Films that contain tellurium and their calculated net spin moment per atom and surface energy

We take 10 films that contain tellurium and compare their net spin moment per atom and surface energy, calculated with PBEsol using VASP.

```
crystal          crystal structure    film  net moment per atom (μB)  surface energy (J/m²)
CeTe(001)                rock salt  12.5 Å                      0.52                   0.52
FeTe2(010)                    Pnnm   6.2 Å                      0.58                   1.02
MnTe2(001)                    Pa-3  12.6 Å                      0.69                   0.58
CrAgTeSe(11-20)                R3m   8.6 Å                      0.75                   0.15
CrAgTe2(11-20)               P-3m1   6.3 Å                      0.75                   0.62
V2Te2S(11-20)                P-6m2   3.8 Å                      0.80                   0.78
FeTe(11-20)              NiAs type   6.0 Å                      0.88                   0.98
MnPdTe2(10-10)               P-3m1  10.7 Å                      0.89                   0.55
MnFeTe2(10-10)               P-3m1   7.0 Å                      1.23                   0.74
MnHgTe2(11-20)                 R3m   6.8 Å                      1.24                   0.30
```

MnHgTe2(11-20) has the largest net spin moment per atom in the table, 1.24 μB, while CeTe(001) has the smallest, 0.52 μB. Knowing the net spin moment per atom here tells you little about the surface energy. FeTe(11-20) and MnPdTe2(10-10) have nearly the same net spin moment per atom, 0.88 μB and 0.89 μB, but clearly different surface energies, 0.98 J/m² and 0.55 J/m². For the 4 crystals that contain manganese, the mean net spin moment per atom comes to 1.01 μB. The others average 0.71 μB.